# Calculated density and mean nearest-neighbour distance for crystals of space group P-3m1

For 11 crystals of space group P-3m1, the density and mean nearest-neighbour distance given below were obtained from PET-OMat-S calculations performed in UPET. Mean atomic masses were determined from the formulas and are not computed results.

```json
[
  {"crystal": "VCr5C4", "density (g/cm³)": 6.08, "mean atomic mass (u)": 35.9, "mean nearest-neighbour distance (Å)": 1.96},
  {"crystal": "LuScMn2O6", "density (g/cm³)": 5.93, "mean atomic mass (u)": 42.6, "mean nearest-neighbour distance (Å)": 1.99},
  {"crystal": "Mn2NiO3", "density (g/cm³)": 5.56, "mean atomic mass (u)": 36.1, "mean nearest-neighbour distance (Å)": 2.19},
  {"crystal": "Ba3SrNb2O9", "density (g/cm³)": 5.60, "mean atomic mass (u)": 55.3, "mean nearest-neighbour distance (Å)": 2.20},
  {"crystal": "ZrTiN2", "density (g/cm³)": 6.36, "mean atomic mass (u)": 41.8, "mean nearest-neighbour distance (Å)": 2.21},
  {"crystal": "SrLa2Sn3O9", "density (g/cm³)": 6.32, "mean atomic mass (u)": 57.7, "mean nearest-neighbour distance (Å)": 2.22},
  {"crystal": "MgAl2Si2", "density (g/cm³)": 2.32, "mean atomic mass (u)": 26.9, "mean nearest-neighbour distance (Å)": 2.57},
  {"crystal": "LiAg", "density (g/cm³)": 5.33, "mean atomic mass (u)": 57.4, "mean nearest-neighbour distance (Å)": 2.82},
  {"crystal": "La2S3", "density (g/cm³)": 4.62, "mean atomic mass (u)": 74.8, "mean nearest-neighbour distance (Å)": 2.88},
  {"crystal": "Li3LaBi2", "density (g/cm³)": 6.47, "mean atomic mass (u)": 96.3, "mean nearest-neighbour distance (Å)": 2.95},
  {"crystal": "Lu2YCd3", "density (g/cm³)": 8.49, "mean atomic mass (u)": 129.3, "mean nearest-neighbour distance (Å)": 3.17}
]
```

With 3.17 Å, Lu2YCd3 shows the largest mean nearest-neighbour distance of the crystals listed, whereas VCr5C4 shows the smallest mean nearest-neighbour distance, 1.96 Å. Across the table, mean nearest-neighbour distance and mean atomic mass tend to increase together: crystals with a larger mean nearest-neighbour distance mostly have a higher mean atomic mass. The tendency does not hold for MgAl2Si2 relative to LuScMn2O6: with 2.57 Å against 1.99 Å, MgAl2Si2 has the larger mean nearest-neighbour distance, but its mean atomic mass of 26.9 u is lower than that of LuScMn2O6, 42.6 u.